Table of bulk modulus and formation energy for crystals of space group Pm

We consider 11 crystals of space group Pm. For each of them, bulk modulus and formation energy were calculated with SevenNet-0, using SevenNet 0.13.0.

```
crystal     bulk modulus (GPa)  formation energy (eV/atom)
Zn4Te2SeS                 49.2                     −0.5783
Al2Ga2SbP3                72.1                     −0.4107
CaZn2CdO4                 81.5                     −1.6958
La2LuYO6                  81.8                     −3.4971
Pd3PtGe4                 109.5                     −0.4737
PdRu3SiGe3               135.4                     −0.4059
CoPtSiGe                 154.4                     −0.5365
Hf2TiTaSi4               157.5                     −0.7567
NiPt3Si3Ge               157.8                     −0.6014
CoPdPt6Si8               161.2                     −0.6518
Co2NiPtSi4               175.2                     −0.5966
```

The highest formation energy in the table belongs to PdRu3SiGe3, at −0.4059 eV/atom. The lowest belongs to La2LuYO6, at −3.4971 eV/atom. Sorting by the formation energy does not put the bulk modulus in any clear order. The two quantities appear unrelated here. Compare Al2Ga2SbP3 and PdRu3SiGe3. Their formation energies are nearly equal, −0.4107 eV/atom and −0.4059 eV/atom. Their bulk moduli differ clearly, 72.1 GPa against 135.4 GPa.